### Point defects in crystals that contain zirconium: change in volume per atom and substitution energy

The 9 point defects in crystals that contain zirconium in the table below were treated with MACE-MPA-0 in MACE 0.3.16, and their calculated change in volume per atom and substitution energy are listed.

\begin{tabular}{lrrrr}
\hline
crystal & crystal structure & defect & change in volume (\%) & substitution energy (eV) \\
\hline
Zr3Ge3N8 & R-3m & C-doped, cell of 28 atoms & 1.066 & 2.1 \\
Zr2HfTi2N5 & Cm & B-doped, cell of 30 atoms & 0.838 & 1.8 \\
ZrNiP2 & P4/nmm & S-doped, cell of 32 atoms & 0.181 & 0.0 \\
MgZrN2 & R-3m & Al-doped, cell of 28 atoms & -1.978 & 0.1 \\
ZrHfNbN3 & Imm2 & C-doped, cell of 30 atoms & 0.324 & 1.1 \\
Zr3N2 & R-3c & O-doped, cell of 30 atoms & 0.132 & -1.6 \\
SrZrO3 & Pnma & In-doped, cell of 40 atoms & 0.480 & 6.3 \\
ZrHfN2 & Pm & O-doped, cell of 24 atoms & 0.441 & -1.2 \\
Zr3O & R-3c & Cl-doped, cell of 32 atoms & 1.635 & 4.6 \\
\hline
\end{tabular}

Of the crystals considered, Cl-doped Zr3O has the largest change in volume per atom, at 1.635 %, whereas Al-doped MgZrN2, at -1.978 %, has the smallest. Broadly speaking, the substitution energy follows the change in volume per atom: where one is larger, the other is usually higher. The comparison of C-doped Zr3Ge3N8 with In-doped SrZrO3 runs counter to this trend. Although C-doped Zr3Ge3N8 has the larger change in volume per atom of the two (1.066 % against 0.480 %), its substitution energy is lower (2.1 eV against 6.3 eV). All defects are treated in the neutral charge state, with the elemental phases as the reservoirs for added or removed atoms.